## Table of mean nearest-neighbour distance and density for crystals of space group I-4m2

We calculate the mean nearest-neighbour distance and density of 14 crystals of space group I-4m2 with SevenNet-0, using SevenNet, and collect the results in the table below. You do not need a calculation for the mean atomic mass, since the formula already gives it.

```
crystal	mean atomic mass (u)	mean nearest-neighbour distance (Å)	density (g/cm³)
HfNiPtSi2	97.7	2.439	10.877
MnNiSb	78.5	2.564	7.528
LiNb2InN4	45.5	2.183	6.845
Hf2TiSiO8	46.7	1.794	6.662
TiGe	60.2	2.599	5.883
RbFeNiAs2	70.0	2.572	5.528
Zn4CuO5	40.5	1.995	5.477
ZrTiSiSnO8	34.5	1.849	4.814
SiGeO4	27.5	1.811	4.655
ZrSiO4	30.6	1.851	4.248
Al2GaAs3	58.1	2.480	4.087
Ca2CrWO8	37.0	1.854	4.070
AlB2AsP2	30.9	2.083	3.406
AlB2N3	15.1	1.655	3.404
```

As the mean nearest-neighbour distance rises, the mean atomic mass tends to rise too. AlB2AsP2 does not fit this tendency: its mean nearest-neighbour distance is larger than that of Hf2TiSiO8 (2.083 Å against 1.794 Å), yet its mean atomic mass is lower, 30.9 u against 46.7 u. The mean nearest-neighbour distance is largest for TiGe, at 2.599 Å, and smallest for AlB2N3, at 1.655 Å.